Listed here are 6 crystals of space group P-4 that contain oxygen and their band gap, density and lattice parameter c, each value calculated by VASP with PBE.

```
crystal	band gap (eV)	density (g/cm³)	c (Å)
TiSi3O8	4.322	2.030	7.721
Si3GeO8	5.027	2.510	7.479
Si3SnO8	3.769	2.722	7.849
HfSi3O8	4.899	2.864	7.936
HfSi2SnO8	3.587	3.268	8.050
NaLiI6O16	3.072	4.463	5.996
```

Lattice parameter c spans from 5.996 Å for NaLiI6O16 to 8.050 Å for HfSi2SnO8. Sorting by density gives no clear trend in lattice parameter c.